Volume per atom, formation energy, product of resistivity and mean free path and Drude plasma energy for a set of crystals of space group R-3m

The table below lists the volume per atom, formation energy, product of resistivity and mean free path and Drude plasma energy of 9 crystals of space group R-3m, all calculated with PBEsol in VASP 6.6.1.

| crystal | volume per atom (Å³) | formation energy (eV/atom) | resistivity × mean free path (×10⁻¹⁶ Ω m²) | Drude plasma energy (eV) |
|---|---|---|---|---|
| TiTa3 | 17.4 | 0.036 | 4.9 | 7.044 |
| Ta3Mo2 | 16.6 | -0.161 | 8.6 | 6.072 |
| TiTaSi2 | 16.3 | -0.311 | 11.8 | 4.430 |
| TiNbSi2 | 16.2 | -0.394 | 13.9 | 3.714 |
| Hf2Al3Ni | 15.9 | -0.539 | 14.2 | 3.596 |
| TiVSi2 | 15.0 | -0.272 | 14.8 | 3.219 |
| Al3Cu2 | 13.9 | -0.101 | 9.3 | 7.194 |
| NiPt | 13.0 | -0.047 | 4.9 | 7.056 |
| VMoC2 | 9.5 | -0.240 | 6.0 | 6.782 |

- The series TiVSi2 14.8 ×10⁻¹⁶ Ω m², TiNbSi2 13.9 ×10⁻¹⁶ Ω m², TiTaSi2 11.8 ×10⁻¹⁶ Ω m² replaces one element by the next one down its group, and the product of resistivity and mean free path drops each time.
- As a general trend, a crystal with a larger product of resistivity and mean free path tends to have a lower formation energy.
- Compare TiVSi2 with TiNbSi2. The product of resistivity and mean free path is 14.8 ×10⁻¹⁶ Ω m² for TiVSi2 and 13.9 ×10⁻¹⁶ Ω m² for TiNbSi2, so TiVSi2 has the larger product of resistivity and mean free path, but its formation energy is higher: -0.272 eV/atom against -0.394 eV/atom.
- Averaged over the 3 crystals that contain silicon, the product of resistivity and mean free path is 13.5 ×10⁻¹⁶ Ω m². For the remaining crystals it is 8.0 ×10⁻¹⁶ Ω m².